**Computed maximum gap near the Fermi level and maximum atomic spin moment across point defects in crystals that contain gallium**

Here are 6 point defects in crystals that contain gallium with their maximum gap near the Fermi level and maximum atomic spin moment, all calculated with r2SCAN in GPAW.

```
crystal  crystal structure                                      defect  max. gap near the Fermi level (eV)  max. spin moment of an atom (μB)
GaCuSe2              I-42d                  Ru-doped, cell of 40 atoms                                0.35                             2.016
GaSb           zinc blende                  Zr-doped, cell of 32 atoms                                0.53                             0.431
AgGaS2               I-42d                  Fe-doped, cell of 32 atoms                                0.79                             3.603
GaSe                     –  Ga-on-Se antisite, sheet, cell of 36 atoms                                1.01                             0.135
ZnGa2S4                I-4                  Sb-doped, cell of 35 atoms                                1.20                             0.241
Ga2Se3                  Cc  Ga vacancy (site 2 of 2), cell of 29 atoms                                1.24                             0.174
```

Crystals with a larger maximum atomic spin moment mostly have a smaller maximum gap near the Fermi level, though not without exception. Against this tendency, Fe-doped AgGaS2 has a larger maximum atomic spin moment than Ru-doped GaCuSe2 (3.603 μB against 2.016 μB) and yet a larger maximum gap near the Fermi level (0.79 eV against 0.35 eV).